Listed in the table are the change in volume per atom and distance to the site's neighbours of 14 point defects in crystals that contain tin, computed with PBE using the GPAW 26.7.0 code.

```
crystal     crystal structure                      defect  change in volume (%)  mean distance to neighbours (Å)
SnC               zinc blende                     12.5% B                 −8.10                           1.8326
Si6Ge5Sn                 P3m1                    16.7% Ga                  1.73                           2.4802
Si2Ge3Sn                 P3m1                     8.33% P                 −0.50                           2.4941
SiGe2Sn                  P3m1  As-doped, cell of 36 atoms                  0.61                           2.6159
Si2Sn                   P-3m1  As-doped, cell of 24 atoms                  0.65                           2.6205
Si3Ge3Sn2                  Cm                    16.7% As                  1.78                           2.6275
Si6GeSn5                 P3m1  Mg-doped, cell of 36 atoms                 −0.12                           2.6395
Co3Sn2S2                 R-3m                      25% Sb                  0.40                           2.7471
V3Sn                    Pm-3n                    12.5% Pb                  0.48                           2.8151
MnSn2                  I4/mcm                    12.5% Mo                  1.23                           2.8346
SnSe                rock salt  Sb-doped, cell of 32 atoms                  0.29                           2.9915
LiAuSn               P6_3/mmc                    8.33% Cd                  0.83                           3.1048
GeSn2Te2Se               P3m1                    12.5% In                 −0.59                           3.2023
YSn3               Cu3Au type                      25% Hf                 −1.77                           3.2617
```

The distance to the site's neighbours and the change in volume per atom seem to vary independently in this set of crystals, with no clear pattern linking them.